### Exercise: electron affinity, minimum direct gap and ionisation energy for a set of films that contain silicon

The table below lists the electron affinity, minimum direct gap and ionisation energy of 8 films that contain silicon, all calculated with PBEsol in Quantum ESPRESSO 7.5.

| crystal | crystal structure | film | electron affinity (eV) | minimum direct gap (eV) | ionisation energy (eV) |
|---|---|---|---|---|---|
| TiSiO4(100) | Cmmm | 9.4 Å | 6.8 | 0.73 | 7.50 |
| SiGe(010) | Ama2 | 11.1 Å, H-capped | 3.8 | 0.99 | 4.75 |
| Si2Ge(11-20) | P-3m1 | 5.8 Å, H-capped | 3.4 | 1.37 | 4.75 |
| Si5Ge(11-20) | P3m1 | 7.7 Å, H-capped | 3.6 | 1.11 | 4.67 |
| Si3Ge(100) | Fmm2 | 9.7 Å, H-capped | 3.7 | 1.02 | 4.62 |
| Si5C(100) | I-4m2 | 3.6 Å, H-capped | 3.5 | 0.83 | 4.31 |
| Mg2Si(110) | antifluorite | 11.2 Å | 3.7 | 0.43 | 3.99 |
| BaSiN2(001) | Cmce | 7.6 Å | 1.4 | 1.97 | 3.19 |

The minimum direct gap and the electron affinity broadly move in opposite directions: the crystals with a larger minimum direct gap are, for the most part, those with a smaller electron affinity. This does not hold for every pair. Although the minimum direct gap of Si3Ge(100) (1.02 eV) is larger than that of Si5C(100) (0.83 eV), the electron affinity of Si3Ge(100) is larger: 3.7 eV against 3.5 eV. No crystal in the table exceeds the minimum direct gap of BaSiN2(001), which is 1.97 eV, and none falls below that of Mg2Si(110), which is 0.43 eV.